Below are the electron affinity, ionisation energy and band gap of 14 films that contain aluminium. The calculations used RPBE as implemented in SIESTA. These calculations start from structures relaxed with PBE.

```
crystal          crystal structure    film  electron affinity (eV)  ionisation energy (eV)  band gap (eV)
Sc2AlN3(001)                I4/mmm  13.1 Å                   2.482                    2.68          0.200
ScAl3Ga2N6(010)               C2/m  13.4 Å                   4.202                    4.70          0.497
AlIn4As5(11-20)                R3m   6.5 Å                   4.222                    4.83          0.605
AlGaPN(11-20)                 P3m1  10.6 Å                   4.313                    4.84          0.522
Al5As4P(100)                  Imm2   8.0 Å                   3.916                    5.22          1.301
AlGa4P5(100)                 I-4m2   7.8 Å                   3.856                    5.24          1.381
AlAs(11-20)               wurtzite   8.1 Å                   3.525                    5.34          1.816
Al4GaAs5(100)                 Imm2   4.1 Å                   3.359                    5.38          2.018
AlB2P3(11-20)                 P3m1   3.4 Å                   3.869                    5.40          1.534
AlCuSe2(110)                 I-42d   4.0 Å                   3.012                    5.64          2.630
GaAlP2(11-20)                  R3m   3.9 Å                   3.503                    5.67          2.172
ScAlO3(001)                   C2/m  12.8 Å                   1.961                    5.79          3.834
AlGaS3(100)                   C2/m   7.6 Å                   4.474                    5.83          1.355
YAlO3(11-20)                  R-3c  10.6 Å                   2.129                    6.22          4.087
```

The ionisation energy is highest for YAlO3(11-20), at 6.22 eV, and lowest for Sc2AlN3(001), at 2.68 eV. There is a tendency for the band gap to be larger when the ionisation energy is higher. AlGaS3(100) and Al4GaAs5(100) run counter to this tendency. The ionisation energy of AlGaS3(100) (5.83 eV) exceeds that of Al4GaAs5(100) (5.38 eV), whereas the band gap of AlGaS3(100) (1.355 eV) is smaller than that of Al4GaAs5(100) (2.018 eV).